In this table, 11 films with (001) faces appear with their ionisation energy and band gap. None of the numbers were measured. All were calculated with r2SCAN in GPAW.

```json
[
  {"crystal": "HfSnO4(001)", "crystal structure": "P2_1/c", "film": "10.7 Å", "ionisation energy (eV)": 6.97, "band gap (eV)": 3.06},
  {"crystal": "ZrO2(001)", "crystal structure": "P2_1/c", "film": "10.3 Å", "ionisation energy (eV)": 7.33, "band gap (eV)": 3.99},
  {"crystal": "BaBr2(001)", "crystal structure": "Pnma", "film": "4.9 Å", "ionisation energy (eV)": 7.71, "band gap (eV)": 5.60},
  {"crystal": "PbSe(001)", "crystal structure": "rock salt", "film": "15.5 Å", "ionisation energy (eV)": 4.60, "band gap (eV)": 0.97},
  {"crystal": "MgO(001)", "crystal structure": "rock salt", "film": "10.5 Å", "ionisation energy (eV)": 5.45, "band gap (eV)": 4.31},
  {"crystal": "KHgS(001)", "crystal structure": "C2/m", "film": "14.2 Å", "ionisation energy (eV)": 3.18, "band gap (eV)": 1.40},
  {"crystal": "AgCl(001)", "crystal structure": "–", "film": "11 Å, Ag at the surface", "ionisation energy (eV)": 5.78, "band gap (eV)": 1.63},
  {"crystal": "Si(001)", "crystal structure": "Ia-3", "film": "6.7 Å, H-capped", "ionisation energy (eV)": 4.52, "band gap (eV)": 1.04},
  {"crystal": "MgGeO2(001)", "crystal structure": "Pnma", "film": "5.0 Å", "ionisation energy (eV)": 6.23, "band gap (eV)": 3.33},
  {"crystal": "AlSiP3(001)", "crystal structure": "Pnma", "film": "9.1 Å", "ionisation energy (eV)": 5.36, "band gap (eV)": 0.46},
  {"crystal": "BaS(001)", "crystal structure": "rock salt", "film": "12.9 Å", "ionisation energy (eV)": 4.37, "band gap (eV)": 2.47}
]
```

On the whole, band gap follows ionisation energy: where the ionisation energy is higher, the band gap tends to be larger. One exception is HfSnO4(001): its ionisation energy is higher than that of MgO(001) (6.97 eV against 5.45 eV), yet its band gap is smaller, at 3.06 eV against 4.31 eV. In the comparison of AlSiP3(001) with KHgS(001), the tendency breaks down as well. The ionisation energy is higher for AlSiP3(001) (5.36 eV) than for KHgS(001) (3.18 eV), but the band gap of AlSiP3(001), 0.46 eV, is smaller than the 1.40 eV found for KHgS(001). A close match in ionisation energy does not mean a close match in band gap. MgO(001) has 5.45 eV and AlSiP3(001) 5.36 eV, yet the band gap is 4.31 eV for the one and 0.46 eV for the other.